**Calculated outward shift of the neighbours, defect formation energy, maximum shift of a host atom and maximum gap near the Fermi level of point defects in crystals that contain scandium**

The table lists outward shift of the neighbours, defect formation energy, maximum shift of a host atom and maximum gap near the Fermi level for 12 point defects in crystals that contain scandium, calculated with PBEsol in VASP 6.6.1.

\begin{tabular}{lrrrrrr}
\hline
crystal & crystal structure & defect & mean outward shift of neighbours (Å) & defect formation energy (eV) & max. shift of a host atom (Å) & max. gap near the Fermi level (eV) \\
\hline
Sc2InN3 & Immm & Sc-on-In antisite, +2.4\% biaxial strain in the (001) plane, cell of 30 atoms & -0.1 & -4.501 & 0.096 & 0.900 \\
YSc2InN4 & I-4m2 & Sc-on-In antisite, cell of 32 atoms & -0.1 & -4.493 & 0.073 & 0.524 \\
Sc2Te2Se & – & Se-on-Te antisite (6-fold site), sheet, cell of 35 atoms & -0.1 & -0.696 & 0.122 & 0.584 \\
Sc5InN6 & C2/m & N vacancy (next to 1 In and 5 Sc), cell of 35 atoms & 0.1 & 2.795 & 0.219 & 0.208 \\
ScAl2GaN4 & P3m1 & N vacancy (next to 3 Ga and 1 Sc), cell of 31 atoms & -0.1 & 3.036 & 0.157 & 0.962 \\
Sc4AlN5 & C2/m & N vacancy (next to 1 Al and 5 Sc), cell of 29 atoms & 0.1 & 3.396 & 0.124 & 0.314 \\
Sc3InN4 & I4/mmm & In-on-Sc antisite (site 2 of 2), cell of 32 atoms & 0.1 & 4.696 & 0.081 & 0.580 \\
Sc5In2N7 & C2/m & In vacancy, cell of 27 atoms & 0.1 & 4.791 & 0.121 & 1.031 \\
ScAl2GaO6 & R3 & O vacancy (site 1 of 2), cell of 39 atoms & 0.0 & 6.411 & 0.216 & 2.222 \\
ScAlIn2O6 & R3 & In vacancy (site 1 of 2), cell of 39 atoms & 0.2 & 8.246 & 0.374 & 2.263 \\
ScGa2InO6 & R3 & Ga vacancy (site 1 of 2), cell of 39 atoms & 0.2 & 8.944 & 0.261 & 2.761 \\
MgScGaO4 & Imma & Mg vacancy, cell of 27 atoms & 0.2 & 8.996 & 0.194 & 2.802 \\
\hline
\end{tabular}

Of all entries, the Mg vacancy in MgScGaO4 has the largest maximum gap near the Fermi level, at 2.802 eV, and the N vacancy in Sc5InN6 the smallest, at 0.208 eV. Broadly, a crystal with a larger maximum gap near the Fermi level also has a higher defect formation energy. This does not hold for the Sc-on-In antisite in Sc2InN3 and the N vacancy in Sc4AlN5. Although the Sc-on-In antisite in Sc2InN3 has the larger maximum gap near the Fermi level (0.900 eV against 0.314 eV), its defect formation energy of -4.501 eV is lower than the 3.396 eV of the N vacancy in Sc4AlN5. Compared with the N vacancy in Sc5InN6, the Sc-on-In antisite in YSc2InN4 too has a larger maximum gap near the Fermi level (0.524 eV to 0.208 eV) and yet a lower defect formation energy (-4.493 eV to 2.795 eV).

The defects are neutral, and their energies are for atoms exchanged with the pure elements.